Films with (0001) faces: calculated work function and density of states near the Fermi level

The table below lists the work function and density of states near the Fermi level of 6 films with (0001) faces, calculated at the SCAN level with GPAW. Prior to these calculations, all structures were relaxed with PBEsol.

```
crystal       crystal structure    film  work function (eV)  DOS within 0.2 eV of the Fermi level (states/eV per atom)
Zr(0001)                    hcp  15.4 Å                4.32                                                       1.15
TaMo4(0001)                R-3m  13.7 Å                4.01                                                       0.64
Al(0001)               P6_3/mmc  16.4 Å                4.07                                                       0.45
Cu(0001)                    hcp  12.5 Å                4.95                                                       0.32
Au(0001)               P6_3/mmc  16.8 Å                5.33                                                       0.30
Li2AuP(0001)           P6_3/mmc  11.6 Å                1.76                                                       0.08
```

Among the crystals in the table, Zr(0001) has the highest density of states near the Fermi level (1.15 states/eV per atom), whereas Li2AuP(0001) has the lowest (0.08 states/eV per atom). The data do not reveal a clear dependence of the work function on the density of states near the Fermi level.